The density, band gap, formation energy and volume per atom of crystals of space group I-42d

Here we summarize r2SCAN calculations in the unnamed plane-wave code of the density, band gap, formation energy and volume per atom for 15 crystals of space group I-42d.

| crystal | density (g/cm³) | band gap (eV) | formation energy (eV/atom) | volume per atom (Å³) |
|---|---|---|---|---|
| SnPb3 | 9.839 | 0.0 | 0.086 | 31.236 |
| Sn3Pb | 8.074 | 0.0 | 0.117 | 28.964 |
| Sn3Bi | 8.040 | 0.0 | 0.127 | 29.178 |
| InSn3 | 7.140 | 0.0 | 0.085 | 27.383 |
| Sn3Sb | 7.076 | 0.0 | 0.111 | 28.038 |
| GeSn3 | 7.011 | 0.0 | 0.195 | 25.389 |
| SiSn3 | 6.468 | 0.0 | 0.285 | 24.661 |
| ZnSnSb2 | 5.627 | 0.2 | −0.108 | 31.548 |
| ZnSiSb2 | 5.094 | 0.8 | −0.024 | 27.460 |
| ZnSiAs2 | 4.706 | 1.4 | −0.283 | 21.461 |
| ZnSnP2 | 4.519 | 1.3 | −0.274 | 22.600 |
| SiSnP2 | 3.993 | 0.0 | 0.055 | 21.700 |
| CuSiP2 | 3.597 | 0.0 | −0.175 | 17.724 |
| ZnSiP2 | 3.411 | 1.6 | −0.403 | 18.915 |
| SiO2 | 2.232 | 6.6 | −3.016 | 14.903 |

In this table, ZnSnSb2 has the largest volume per atom, at 31.548 Å³, and SiO2 the smallest, at 14.903 Å³. The volume per atom and the density tend to move in the same direction here, so crystals with a larger volume per atom generally have a higher density. Compare ZnSnSb2 and InSn3. The volume per atom is larger for ZnSnSb2 (31.548 Å³ against 27.383 Å³), but the density of ZnSnSb2 is lower (5.627 g/cm³ against 7.140 g/cm³), contrary to the trend. The density follows from two numbers: the mean atomic mass and the volume per atom. Their ratio, in u per Å³, times 1.6605 gives the density in g/cm³. For SnPb3 and ZnSnSb2, the volume per atom hardly differs (31.236 Å³ against 31.548 Å³), whereas the density does (9.839 g/cm³ against 5.627 g/cm³).